The data set contains 7 films that contain tungsten. For each, the mean nearest-neighbour distance and density of states near the Fermi level were calculated with r2SCAN, using the unnamed plane-wave code.

\begin{tabular}{lrrrr}
\hline
crystal & crystal structure & film & mean nearest-neighbour distance (Å) & DOS within 0.2 eV of the Fermi level (states/eV per atom) \\
\hline
Ti2Ta5W7(100) & – & 11 Å, Ti at the surface & 2.702 & 1.0 \\
Zr3RuW2Si3(010) & – & 12 Å, Si at the surface & 2.591 & 0.7 \\
W2Mo(10-10) & CdI2 type & 15.4 Å & 2.646 & 0.5 \\
WMoN2(11-20) & P3m1 & 4.4 Å & 1.963 & 0.4 \\
TaWN2(100) & Imm2 & 7.3 Å & 2.121 & 0.4 \\
WO2(110) & P4\_2/mnm & 14.0 Å & 1.954 & 0.3 \\
W2MoSi6(100) & C2/m & 15.6 Å & 2.556 & 0.2 \\
\hline
\end{tabular}

A higher density of states near the Fermi level goes, for most of the crystals, with a larger mean nearest-neighbour distance. One case that departs from this is WMoN2(11-20), whose density of states near the Fermi level of 0.4 states/eV per atom exceeds the 0.2 states/eV per atom of W2MoSi6(100), while its mean nearest-neighbour distance of 1.963 Å is smaller than the 2.556 Å of W2MoSi6(100). Ti2Ta5W7(100) shows the largest mean nearest-neighbour distance in the set, 2.702 Å, while WO2(110) shows the smallest, 1.954 Å.